Table: minimum direct gap and density of crystals that contain germanium

Below are the minimum direct gap and density of 16 crystals that contain germanium. All values come from WC calculations run in SIESTA.

| crystal | structure | minimum direct gap (eV) | density (g/cm³) |
|---|---|---|---|
| Zr2SiGeO8 | I-4 | 4.0 | 5.60 |
| ZnGeN2 | I-42d | 1.6 | 6.02 |
| Ge3Se2O4 | C2 | 1.0 | 4.20 |
| GeSnO4 | Cmmm | 0.3 | 6.36 |
| Cs2GeSnBr6 | P4/m | 0.4 | 4.35 |
| Si2Ge3Sn | I-4m2 | 0.2 | 4.54 |
| BaLiAgGeSe4 | I-4 | 0.6 | 5.16 |
| HfZn2GeO6 | R3 | 3.0 | 7.48 |
| ZrTiGe2O8 | Immm | 1.2 | 5.32 |
| Hf5GeN8 | F-43m | 0.6 | 10.14 |
| ZnCdGeO4 | Imma | 0.5 | 6.31 |
| TlGeI3 | Cmcm | 1.6 | 6.14 |
| TiGe2O6 | C2 | 4.0 | 3.69 |
| Ge3Te2S | P-3m1 | 0.2 | 5.81 |
| GeSnO4 | Pmn2_1 | 0.4 | 6.36 |
| ZrTiGe2O6 | I4mm | 2.5 | 4.80 |

No consistent trend links the minimum direct gap to the density across these crystals. Across the table, Hf5GeN8 is at the top end of the density range with 10.14 g/cm³, and TiGe2O6 is at the bottom end with 3.69 g/cm³. A mean density of 4.60 g/cm³ is found for the 3 crystals that contain titanium. The other crystals average 6.04 g/cm³.